For this exercise we took 14 films that contain silicon and calculated their band gap and ionisation energy with LDA, using SIESTA 5.4.2. The results are in the table.

| crystal | crystal structure | film | band gap (eV) | ionisation energy (eV) |
|---|---|---|---|---|
| SiO2(110) | C222_1 | 4.3 Å | 5.72 | 8.7 |
| HfSiO4(110) | I4_1/amd | 4.7 Å | 4.01 | 8.0 |
| Hf3Si2O10(001) | – | 8 Å, Si at the surface | 3.21 | 7.4 |
| SnSiO4(010) | Cmmm | 9.7 Å | 1.18 | 7.3 |
| ZnSiO3(100) | C2/m | 11.8 Å | 1.74 | 6.8 |
| ZrSiN2F2(010) | – | 7 Å, F at the surface | 2.69 | 6.1 |
| Si3N4(0001) | P6_3/m | 4.4 Å | 1.19 | 6.0 |
| Zr3Si3H2N6F4(010) | – | 7 Å, H at the surface | 2.45 | 5.7 |
| Si3Ge(110) | Pmma | 6.9 Å, H-capped | 1.81 | 5.6 |
| ZnSiN2(11-20) | P3m1 | 9.1 Å | 1.25 | 5.3 |
| SiC(110) | zinc blende | 9.2 Å, H-capped | 1.98 | 5.3 |
| ZnSiSb2(11-20) | P3m1 | 4.3 Å | 0.84 | 5.2 |
| In2SiS(11-20) | R3m | 8.5 Å | 0.39 | 4.9 |
| SiSn(100) | Pmma | 12.4 Å, H-capped | 0.79 | 4.5 |

As a rule, a larger band gap went along with a higher ionisation energy in this table. The rule was a tendency, and it had exceptions. The trend did not hold for every pair. SiC(110) had the larger band gap (1.98 eV against 1.18 eV), yet its ionisation energy (5.3 eV) was lower than that of SnSiO4(010) (7.3 eV). A second case that broke the pattern involved Zr3Si3H2N6F4(010) and ZnSiO3(100). For Zr3Si3H2N6F4(010) we obtained a band gap of 2.45 eV and an ionisation energy of 5.7 eV, and for ZnSiO3(100) a band gap of 1.74 eV and an ionisation energy of 6.8 eV. So Zr3Si3H2N6F4(010) had the larger band gap, but its ionisation energy was lower. Averaged over the 5 crystals that contain oxygen, the ionisation energy was 7.6 eV. Averaged over the others, it was 5.4 eV.